The following table collects Young's modulus and Debye temperature for 14 crystals that contain zinc. These are calculated values, obtained with Stillinger-Weber using LAMMPS.

| crystal | Young's modulus (GPa) | elastic Debye temperature (K) |
|---|---|---|
| ZnTe (zinc blende) | 53 | 206 |
| ZnCd2HgS4 (P3m1) | 91 | 296 |
| ZnCd2HgSe2S2 (Pm) | 81 | 262 |
| ZnHg3Te3S (Pmm2) | 46 | 162 |
| Zn12Te10SeS (P1) | 65 | 234 |
| Zn4Te3Se (Pm) | 69 | 240 |
| ZnHgSe2 (Pna2_1) | 60 | 205 |
| Zn3CdTe3S (Pmm2) | 68 | 240 |
| Zn5CdTe3S3 (P3m1) | 86 | 287 |
| Zn5Te2SeS2 (R3m) | 95 | 308 |
| ZnCd3Te2SeS (Cm) | 68 | 235 |
| ZnCd3Se4 (P2_1) | 79 | 262 |
| Zn4TeSeS2 (Amm2) | 93 | 318 |
| ZnHg7Te5Se3 (R3m) | 44 | 153 |

There is a tendency in the table for the Debye temperature to be higher where the Young's modulus is higher. We should not read too much into this tendency. For ZnHgSe2 the Young's modulus is 60 GPa and for ZnTe it is 53 GPa, so ZnHgSe2 has the higher Young's modulus. Its Debye temperature, however, is lower, at 205 K against 206 K.